### Calculated density and lattice parameter a of crystals of space group F-43m that contain oxygen

Listed here are 10 crystals of space group F-43m that contain oxygen with their density and lattice parameter a, calculated at the PET-OMat-S level using UPET 0.3.1.

```
crystal,density (g/cm³),a (Å)
Li5PO,1.3,7.444
Li5AsO,1.9,7.562
BaSeO4,4.0,7.728
Li5SbO,2.4,7.774
Li5BiO,3.5,7.912
LiHfTiBiO6,7.0,7.975
BaNaCeAsO6,5.6,8.231
CaRuPbBiO6,7.3,8.402
Mg4SiPbO8,4.9,8.539
MgZnIn4O8,6.1,9.055
```

Of the crystals in the table, MgZnIn4O8 has the largest lattice parameter a (9.055 Å) and Li5PO the smallest (7.444 Å). A higher density usually goes together with a larger lattice parameter a in this table. Compared with Mg4SiPbO8, LiHfTiBiO6 has a higher density, 7.0 g/cm³ against 4.9 g/cm³. Its lattice parameter a, however, is smaller: 7.975 Å for LiHfTiBiO6 and 8.539 Å for Mg4SiPbO8. CaRuPbBiO6 and MgZnIn4O8 also depart from the tendency. Although the density of CaRuPbBiO6 is higher, at 7.3 g/cm³ compared with 6.1 g/cm³ for MgZnIn4O8, its lattice parameter a (8.402 Å) is smaller than that of MgZnIn4O8 (9.055 Å). Crystals that contain lithium, of which there are 5, average 7.733 Å in lattice parameter a, while the others average 8.391 Å.